### Computed mean nearest-neighbour distance and density, crystals of space group P3m1

Calculated values of mean nearest-neighbour distance and density follow for 11 crystals of space group P3m1. Method: LDA. Program: SIESTA 5.4.2. The column of mean atomic mass needs no calculation, only the formula.

\begin{tabular}{lrrr}
\hline
crystal & mean nearest-neighbour distance (Å) & density (g/cm³) & mean atomic mass (u) \\
\hline
Al4In2SbN5 & 2.003 & 5.2 & 44 \\
BSb & 2.244 & 6.2 & 66 \\
Zn4Te2SeS & 2.457 & 5.4 & 78 \\
Ga2SbAs & 2.507 & 5.5 & 84 \\
Zn3CdTe2Se2 & 2.528 & 5.7 & 90 \\
Al2Ga5InTe8 & 2.576 & 5.4 & 96 \\
In2Pb3S6 & 2.645 & 5.8 & 95 \\
Ti2Ta & 2.706 & 9.4 & 92 \\
Ag2PdSn & 2.742 & 10.5 & 110 \\
Hf2Ta & 2.838 & 15.5 & 179 \\
Zr2Ta & 2.878 & 10.2 & 121 \\
\hline
\end{tabular}

Zr2Ta has the largest mean nearest-neighbour distance in the table, at 2.878 Å, and Al4In2SbN5 the smallest, at 2.003 Å. Crystals with a higher mean atomic mass mostly have a larger mean nearest-neighbour distance as well.

Al2Ga5InTe8 and Ti2Ta are an exception. The mean atomic mass of Al2Ga5InTe8, 96 u, exceeds that of Ti2Ta, 92 u, yet the mean nearest-neighbour distance of Al2Ga5InTe8 is smaller: 2.576 Å against 2.706 Å. Ti2Ta 2.706 Å, Zr2Ta 2.878 Å, Hf2Ta 2.838 Å: one element goes down the group, and the mean nearest-neighbour distance goes up and down.